**Point defects in crystals that contain gold: outward shift of the neighbours, maximum shift of a host atom and defect formation energy**

The data set covers 16 point defects in crystals that contain gold. Their outward shift of the neighbours, maximum shift of a host atom and defect formation energy are computed values, from SevenNet-l3i5 calculations run in SevenNet.

```
crystal      crystal structure                                                                defect  mean outward shift of neighbours (Å)  max. shift of a host atom (Å)  defect formation energy (eV)
Al2CuAuO4                P-6m2                   O vacancy (next to 3 Al and 1 Cu), cell of 31 atoms                                  0.05                          0.168                          5.16
KNa2AuO2                  Pnnm                                           O vacancy, cell of 23 atoms                                 -0.03                          0.357                          3.33
ScAuSi                   P-6m2                     Au-on-Sc antisite (site 2 of 2), cell of 24 atoms                                 -0.01                          0.036                          2.17
GaAuGeTe4                  I-4                                   Te-on-Au antisite, cell of 35 atoms                                  0.22                          0.494                          1.08
Au3Pd               Cu3Au type                                          Pd vacancy, cell of 31 atoms                                 -0.03                          0.027                          0.99
AuPd                      R-3m  Pd vacancy, +1% biaxial strain in the (0001) plane, cell of 31 atoms                                 -0.03                          0.048                          0.98
Cu3AuSn2Bi2               P3m1                                   Sn-on-Au antisite, cell of 32 atoms                                  0.12                          0.176                          0.69
CuAuSnBi                  P3m1                                          Au vacancy, cell of 35 atoms                                 -0.06                          0.300                          0.67
Au2PdPt                   P2/m            Au vacancy (next to 6 Au, 2 Pd and 4 Pt), cell of 31 atoms                                 -0.05                          0.118                          0.64
LiAuS                     Fddd                                          Au vacancy, cell of 23 atoms                                 -0.04                          0.214                          0.52
Ga2InAu2              P6_3/mmc                                   Au-on-Ga antisite, cell of 30 atoms                                  0.16                          0.170                          0.44
Au                         fcc                                          Au vacancy, cell of 26 atoms                                 -0.06                          0.057                          0.43
InAgAu3                   P3m1            Au vacancy (next to 3 Ag, 6 Au and 2 In), cell of 29 atoms                                 -0.12                          0.530                          0.39
AgAuTe4                   P2/c                                   Ag-on-Au antisite, cell of 24 atoms                                  0.09                          0.101                          0.26
CrAuS2                    R-3m                                          Au vacancy, cell of 27 atoms                                 -0.06                          0.132                          0.21
MgAu                 CsCl type                                   Mg-on-Au antisite, cell of 32 atoms                                  0.12                          0.182                         -0.34
```

Across the set, defect formation energy ranges from -0.34 eV for the Mg-on-Au antisite in MgAu to 5.16 eV for the O vacancy in Al2CuAuO4. There is no discernible trend connecting outward shift of the neighbours with defect formation energy in this set. The mean defect formation energy is 2.17 eV for the 3 crystals that contain copper and 0.85 eV for those that do not.

The defects are treated as neutral. Atoms added or removed are taken from or returned to the pure elements.